Computed values of Poisson's ratio and elastic constant C12 for crystals that contain vanadium

The table below lists the Poisson's ratio and elastic constant C12 of 10 crystals that contain vanadium, calculated with PBEsol in the unnamed code.

| crystal | structure | Poisson's ratio | C12 (GPa) |
|---|---|---|---|
| TaVCN | P-6m2 | 0.332 | 294.12 |
| TaVW2 | P4/mmm | 0.356 | 221.58 |
| NbVMo2 | P4/mmm | 0.340 | 213.81 |
| Ti3VCN3 | P4mm | 0.228 | 210.62 |
| Nb2V2CN3 | P3m1 | 0.230 | 202.19 |
| ZrVSiC | P4/mmm | 0.279 | 192.95 |
| V6CN2 | P-31m | 0.285 | 185.04 |
| V7Pt | Im-3m | 0.353 | 149.62 |
| NbVPC | R3m | 0.287 | 117.87 |
| HfVMn2 | Heusler | 0.332 | 109.78 |

Within this set, the elastic constant C12 shows no evident dependence on the Poisson's ratio. TaVW2 shows the highest Poisson's ratio, 0.356, whereas Ti3VCN3 shows the lowest, 0.228.